With VASP 6.6.1, the change in volume per atom and distance to the site's neighbours were computed at the rev-vdW-DF2 level for 10 point defects in crystals that contain bismuth, which are collected in the following table.

| crystal | crystal structure | defect | change in volume (%) | mean distance to neighbours (Å) |
|---|---|---|---|---|
| GeBiSb3Te7 | P3m1 | 3.57% Br | 0.19 | 3.159 |
| Bi4As2Se3 | P-3m1 | Sn-doped, cell of 36 atoms | 0.20 | 3.064 |
| Bi2S3 | R-3m | 4.76% Sb | 0.86 | 3.014 |
| Bi3TeSe2 | P3m1 | 8.33% Cl | 0.45 | 3.010 |
| Ge2Bi2Te5 | P-3m1 | As-doped, cell of 36 atoms | -1.95 | 2.924 |
| BiBr3 | C2/m | Pb-doped, cell of 32 atoms | -0.60 | 2.916 |
| Bi3SbTe6 | R3m | 16.7% As | -5.74 | 2.876 |
| ScGeBiTe4 | R3m | Ti-doped, cell of 28 atoms | -1.27 | 2.876 |
| Ge2BiSbTe5 | P3m1 | 20% As | -5.74 | 2.835 |
| GeBiSbSe4 | R3m | Mg-doped, cell of 28 atoms | -1.97 | 2.799 |

In general, a larger change in volume per atom goes with a larger distance to the site's neighbours in this table, although the relation does not hold for every pair. Against this tendency, the distance to the site's neighbours of Bi2S3 with 4.76% Sb (3.014 Å) is smaller than that of GeBiSb3Te7 with 3.57% Br (3.159 Å), even though the change in volume per atom of Bi2S3 with 4.76% Sb (0.86 %) is larger than that of GeBiSb3Te7 with 3.57% Br (0.19 %).